Using PBE in VASP, we calculated the lattice parameter a, maximum atomic spin moment and formation energy of 11 crystals of space group Fm-3m that contain boron, and the results are listed below.

```
crystal	a (Å)	max. spin moment of an atom (μB)	formation energy (eV/atom)
Ca2Fe21B6	10.831	2.55	-0.075
Nb3Fe20B6	10.701	1.99	-0.264
Ta3Ni20B6	10.575	0.00	-0.377
Nb2Ni21B6	10.517	0.00	-0.313
Ta2Ni21B6	10.508	0.00	-0.333
Co21Pt2B6	10.505	1.68	-0.159
Co22B6Sb	10.503	1.95	-0.095
Nb2Co21B6	10.494	1.60	-0.265
Ga2Ni21B6	10.457	0.00	-0.301
Co21W2B6	10.443	1.62	-0.223
V2Ni21B6	10.427	0.00	-0.276
```

Splitting the table, the 5 entries that contain nickel come out at a mean maximum atomic spin moment of 0.00 μB, compared with 1.90 μB for the remainder. In most cases, the crystals with a higher formation energy also show a larger maximum atomic spin moment. Exceptions exist. For Co21Pt2B6, the formation energy is -0.159 eV/atom and the maximum atomic spin moment 1.68 μB, for Nb3Fe20B6 they are -0.264 eV/atom and 1.99 μB, so the formation energy of Co21Pt2B6 is higher while its maximum atomic spin moment is smaller.